Crystals of space group Cmc2_1: formation energy and mean nearest-neighbour distance

The table that follows gathers 7 crystals of space group Cmc2_1 together with their formation energy and mean nearest-neighbour distance. The values are not measured but calculated, with MACE-MPA-0 as implemented in MACE. The mean atomic mass in the table is not a result of the calculations. It follows directly from the chemical formula.

\begin{tabular}{lrrr}
\hline
crystal & mean atomic mass (u) & formation energy (eV/atom) & mean nearest-neighbour distance (Å) \\
\hline
Zn2CdTe3 & 104.33 & -0.49 & 2.7187 \\
Zn2CdSe3 & 80.01 & -0.69 & 2.5246 \\
Y3ScO6 & 40.77 & -3.64 & 2.1477 \\
ScTaO4 & 48.32 & -3.25 & 1.9688 \\
Al3Sb2P & 59.24 & -0.30 & 2.4806 \\
Zn2CdS3 & 56.56 & -0.75 & 2.3952 \\
Na2GeS3 & 35.80 & -0.84 & 2.4142 \\
\hline
\end{tabular}

- Looking down the table, I see that the crystals with a higher formation energy mostly show a larger mean nearest-neighbour distance too.
- I note an exception in ScTaO4 and Y3ScO6. Although ScTaO4 has a higher formation energy (-3.25 eV/atom) than Y3ScO6 (-3.64 eV/atom), its mean nearest-neighbour distance of 1.9688 Å is smaller than the 2.1477 Å found for Y3ScO6.
- A steady rise of the mean nearest-neighbour distance appears in the series Zn2CdS3 2.3952 Å, Zn2CdSe3 2.5246 Å, Zn2CdTe3 2.7187 Å, in which only one element changes, moving down a group.